This table holds calculated values of minimum direct gaps for 9 crystals of space group P3m1 that contain sulfur. The calculations used WC and were run in FLEUR MaX-R8.1. Structures used here come from earlier relaxations with rev-vdW-DF2. The mean atomic mass is not a result of the calculations. It follows directly from the formula.

```
crystal	minimum direct gap (eV)	mean atomic mass (u)
ZrSeS	1.18	67
WMoTe2S2	1.28	100
GaGe2BiS5	0.52	65
Hf5Se7S3	1.11	103
HfSeS	1.51	97
Mo2TeSe2S	0.76	85
Sn5Se7S3	0.79	83
InGe2BiS5	0.68	70
MgGe2SnS5	0.54	50
```

The minimum direct gap is largest for HfSeS at 1.51 eV and smallest for GaGe2BiS5 at 0.52 eV. The minimum direct gap and the mean atomic mass tend to move together. Where the minimum direct gap is larger, the mean atomic mass is mostly higher too. ZrSeS and Mo2TeSe2S go against this tendency. ZrSeS has the larger minimum direct gap (1.18 eV against 0.76 eV), yet its mean atomic mass, 67 u, is lower than that of Mo2TeSe2S, 85 u. Among the 3 crystals that contain germanium, the minimum direct gap averages 0.58 eV. Outside this group the average is 1.10 eV.